Table of density and volume per atom, crystals of space group Pmmn that contain tin

The table below lists density and volume per atom for 7 crystals of space group Pmmn that contain tin, calculated with PET-MAD-S 1.6 in UPET. Mean atomic mass comes from the formula alone, not from the calculations.

```
crystal,mean atomic mass (u),density (g/cm³),volume per atom (Å³)
NiCu2Sn,76.12,9.4,13.384
Ag3Sn,110.58,9.7,18.870
SnPbTeS,121.39,6.8,29.779
Cu2AgSn,88.42,9.4,15.694
CuAg2Sn,99.50,9.6,17.290
ZrSnO4,45.66,6.7,11.395
Cu3Sn,77.34,9.2,14.023
```

The volume per atom of SnPbTeS is the largest in the set (29.779 Å³), and that of ZrSnO4 is the smallest (11.395 Å³). Without exception, a crystal ranked higher in mean atomic mass is also ranked higher in volume per atom.